# Table of density and volume per atom for crystals that contain lutetium

For 7 crystals that contain lutetium, we calculated the density and volume per atom with PBE in GPAW, and the results are gathered in the table below. The mean atomic mass is not a calculated result. It follows directly from the chemical formula.

```
crystal,structure,mean atomic mass (u),density (g/cm³),volume per atom (Å³)
Lu2ScTl9,P-3m1,186.19,11.777,26.3
LuPtSb,half-Heusler,163.94,11.679,23.3
LuOs3B2,P6/mmm,127.88,15.999,13.3
Lu3ScAg4,Im-3m,125.17,9.402,22.1
LuN,rock salt,94.49,11.608,13.5
LuAlN2,P4/mmm,57.49,8.278,11.5
LuVO4,I4_1/a,48.32,6.863,11.7
```

For the volume per atom, the two extremes are Lu2ScTl9, at 26.3 Å³, and LuAlN2, at 11.5 Å³. There is a general tendency for the volume per atom to be larger in crystals whose mean atomic mass is higher. An exception appears with LuOs3B2 and Lu3ScAg4. The volume per atom of LuOs3B2 is smaller (13.3 Å³, against 22.1 Å³ for Lu3ScAg4), even though LuOs3B2 has the higher mean atomic mass (127.88 u, against 125.17 u).